# Table of density, elastic constant C44 and maximum zone-centre phonon frequency without LO shift for crystals of three elements

I used UPET 0.3.1 with PET-OMat-S to calculate the density, elastic constant C44 and maximum zone-centre phonon frequency without LO shift of 14 crystals of three elements. The table collects the results. The mean atomic mass is listed for reference and follows from the formula alone.

| crystal | density (g/cm³) | mean atomic mass (u) | C44 (GPa) | max. phonon at Γ, no LO shift (cm⁻¹) |
|---|---|---|---|---|
| TaRu6W (P4/mmm) | 13.8 | 121.4 | 179.9 | 192 |
| MnNi6Pt (Fm-3m) | 10.6 | 75.3 | 129.4 | 282 |
| MnNiPt (P3m1) | 12.5 | 102.9 | 45.8 | 272 |
| TiCo2W (P4/mmm) | 11.1 | 87.4 | 78.6 | 243 |
| Mg2WB6 (P6/mmm) | 5.9 | 33.0 | 84.8 | 849 |
| Li6ScPb (R-3m) | 3.1 | 36.7 | 5.0 | 344 |
| Ag3PTe4 (I-42m) | 5.7 | 108.1 | 17.6 | 275 |
| YGaN2 (P-6m2) | 5.2 | 46.7 | 85.6 | 599 |
| TaFe6Si6 (P6/mmm) | 7.3 | 52.7 | 123.8 | 483 |
| TiCo6W (P4/mmm) | 10.6 | 73.2 | 173.0 | 267 |
| Al4PN3 (R3m) | 3.0 | 22.6 | 69.1 | 729 |
| MgAgN (P6_3/mmc) | 5.5 | 48.7 | 8.9 | 581 |
| Co3Ni4Ge4 (P3m1) | 8.6 | 63.8 | 37.4 | 313 |
| Mn3CdTe4 (P-3m1) | 6.6 | 98.5 | 9.1 | 147 |

In this table the highest maximum zone-centre phonon frequency without LO shift belongs to Mg2WB6, with 849 cm⁻¹, and the lowest maximum zone-centre phonon frequency without LO shift to Mn3CdTe4, with 147 cm⁻¹. In most pairs of crystals, the one with the higher maximum zone-centre phonon frequency without LO shift has the lower mean atomic mass. I note Ag3PTe4 and TiCo2W as one departure from the rule. The maximum zone-centre phonon frequency without LO shift of Ag3PTe4 (275 cm⁻¹) is higher than that of TiCo2W (243 cm⁻¹), and still its mean atomic mass, 108.1 u, is higher than 87.4 u. Separating out the 3 crystals that contain nitrogen gives a mean maximum zone-centre phonon frequency without LO shift of 636 cm⁻¹ for them and 333 cm⁻¹ for the rest.